I calculated the net spin moment per atom and Fermi velocity of 9 crystals with the Heusler structure with SCAN, using VASP 6.6.1, and the table lists the results. The structures used here had been relaxed beforehand with PBEsol, not with the method of the calculations themselves.

```
crystal  net moment per atom (μB)  mean Fermi velocity (×10⁵ m/s)
CrAlFe2                     0.250                           1.647
ZnCo2Ge                     0.264                           5.448
GaCoCu2                     0.372                           2.763
MnRu2Si                     0.756                           3.366
Co2NiGe                     0.843                           3.320
MnCo2Si                     1.250                           5.698
MnCo2Ge                     1.253                           5.331
FeCo2Ge                     1.504                           9.333
Eu2AuGe                     3.354                           1.034
```

No crystal here exceeds the net spin moment per atom of Eu2AuGe, which is 3.354 μB, and none falls below that of CrAlFe2, which is 0.250 μB. I find no clear connection between Fermi velocity and net spin moment per atom among these crystals.